Formation energy and band gap of crystals of space group I-42m

Here we list formation energy and band gap for 10 crystals of space group I-42m. The calculations used PBE and were run in GPAW 26.7.0. Mean atomic mass comes from the chemical formula, not from the calculations.

```json
[
  {"crystal": "TaW14Mo", "formation energy (eV/atom)": 0.066, "mean atomic mass (u)": 178.17, "band gap (eV)": 0.0},
  {"crystal": "MnCu2SnSe4", "formation energy (eV/atom)": -0.320, "mean atomic mass (u)": 77.08, "band gap (eV)": 0.0},
  {"crystal": "Li2ZnSnS4", "formation energy (eV/atom)": -0.907, "mean atomic mass (u)": 40.78, "band gap (eV)": 1.7},
  {"crystal": "Na2InAgH4O4", "formation energy (eV/atom)": -0.920, "mean atomic mass (u)": 28.06, "band gap (eV)": 0.6},
  {"crystal": "Zr2HfTiSe8", "formation energy (eV/atom)": -1.019, "mean atomic mass (u)": 86.71, "band gap (eV)": 0.3},
  {"crystal": "Zn2GeO4", "formation energy (eV/atom)": -1.501, "mean atomic mass (u)": 38.20, "band gap (eV)": 2.0},
  {"crystal": "BaSn2PbO6", "formation energy (eV/atom)": -1.761, "mean atomic mass (u)": 67.79, "band gap (eV)": 1.2},
  {"crystal": "CaSn2PbO6", "formation energy (eV/atom)": -1.765, "mean atomic mass (u)": 58.07, "band gap (eV)": 1.4},
  {"crystal": "SrSn2PbO6", "formation energy (eV/atom)": -1.782, "mean atomic mass (u)": 62.82, "band gap (eV)": 1.4},
  {"crystal": "SrTi2PbO6", "formation energy (eV/atom)": -2.689, "mean atomic mass (u)": 48.65, "band gap (eV)": 2.0}
]
```

The 6 crystals that contain oxygen have a mean band gap of 1.4 eV. The others have a mean of 0.5 eV. As a rule of thumb, a higher mean atomic mass comes with a smaller band gap in this table. Some crystals do not follow it. One exception is SrTi2PbO6. It has a higher mean atomic mass than Na2InAgH4O4 (48.65 u against 28.06 u), but its band gap is larger (2.0 eV against 0.6 eV).